## Point defects in crystals that contain germanium compared by change in volume per atom, distance to the site's neighbours and substitution energy

We calculated the change in volume per atom, distance to the site's neighbours and substitution energy of 8 point defects in crystals that contain germanium with r2SCAN in VASP, and the table summarizes the results.

```
crystal    crystal structure                      defect  change in volume (%)  mean distance to neighbours (Å)  substitution energy (eV)
Si4GeC3                P-43m   B-doped, cell of 32 atoms                -3.701                             1.92                    -2.042
Si2GeC                  Pmm2  Li-doped, cell of 32 atoms                -3.860                             2.35                    -0.461
SiGe                    P3m1   S-doped, cell of 24 atoms                 0.166                             2.52                     1.160
Si7Ge3Sn2               P3m1  Sb-doped, cell of 36 atoms                 0.026                             2.58                     0.588
Ge                     Pm-3m  Si-doped, cell of 32 atoms                -0.489                             2.59                     0.531
Ca3GeO                 Pm-3m  Se-doped, cell of 40 atoms                 5.813                             2.60                     5.219
LaRhGe3                 I4mm  Ga-doped, cell of 25 atoms                -0.141                             2.60                    -0.142
GeSn                    P3m1   P-doped, cell of 24 atoms                 0.199                             2.64                     0.309
```

The change in volume per atom and the substitution energy tend to go together in this table: a larger change in volume per atom usually comes with a higher substitution energy. The trend does not hold for P-doped GeSn and Sb-doped Si7Ge3Sn2. The change in volume per atom is 0.199 % for P-doped GeSn and 0.026 % for Sb-doped Si7Ge3Sn2, while the substitution energy is 0.309 eV and 0.588 eV respectively, so the substitution energy of P-doped GeSn is lower. The change in volume per atom is largest for Se-doped Ca3GeO (5.813 %) and smallest for Li-doped Si2GeC (-3.860 %). The mean change in volume per atom is -1.842 % for the 4 crystals that contain silicon and 1.345 % for all others. The defect energies given here are for neutral defects, with atoms exchanged with the pure elements.